**Ionisation energy, electron affinity and minimum direct gap across a set of films that contain phosphorus**

The entries of the following table give the ionisation energy, electron affinity and minimum direct gap of 7 films that contain phosphorus, as computed with r2SCAN+SOC in the unnamed plane-wave code. All structures entering these calculations had previously been relaxed with PBEsol.

| crystal | crystal structure | film | ionisation energy (eV) | electron affinity (eV) | minimum direct gap (eV) |
|---|---|---|---|---|---|
| ThAgPO(100) | – | 8 Å, Th at the surface | 3.259 | 3.078 | 0.2 |
| GaP(110) | – | 10 Å, P at the surface | 5.556 | 4.363 | 1.9 |
| ThHfAg2P2O2(100) | – | 8 Å, Hf at the surface | 4.056 | 3.614 | 0.5 |
| ThZrAg2P2O2(100) | – | 8 Å, Zr at the surface | 3.952 | 3.631 | 0.4 |
| TaPC2(11-20) | R3m | 6.1 Å | 4.053 | 3.827 | 0.5 |
| InBP2(11-20) | R3m | 9.1 Å | 4.874 | 4.441 | 0.8 |
| Ga3Bi2P(100) | Imm2 | 8.5 Å | 4.395 | 3.771 | 0.7 |

Sorting the crystals by minimum direct gap reveals a general tendency for the ionisation energy to be higher where the minimum direct gap is larger. At 1.9 eV, the minimum direct gap of GaP(110) is largest among these crystals, and at 0.2 eV, that of ThAgPO(100) is smallest.